Crystals of space group Cmcm compared by volumes per atom

The table lists the volumes per atom of 9 crystals of space group Cmcm, calculated with PET-MAD-S 1.6 in UPET 0.3.1. The mean atomic mass column is taken from the formulas rather than computed.

```
crystal      mean atomic mass (u)  volume per atom (Å³)
ZrPbH3                         60                 13.32
Zr2HfCN2                       67                 12.30
InBr                           97                 32.45
TiCo2Mo2Si3                    55                 13.07
K4Sb3                          75                 40.03
Sc2SnO5                        36                 13.38
ZrPt                          143                 19.18
ZrGe                           82                 18.95
ScZnPd                         72                 17.08
```

The largest volume per atom in the table belongs to K4Sb3 (40.03 Å³), the smallest to Zr2HfCN2 (12.30 Å³). Looking across the table, mean atomic mass and volume per atom mostly move together, a higher mean atomic mass usually meaning a larger volume per atom. Zr2HfCN2 runs against this trend: its mean atomic mass is higher than that of Sc2SnO5 (67 u against 36 u), yet its volume per atom, at 12.30 Å³, is smaller than the 13.38 Å³ of Sc2SnO5.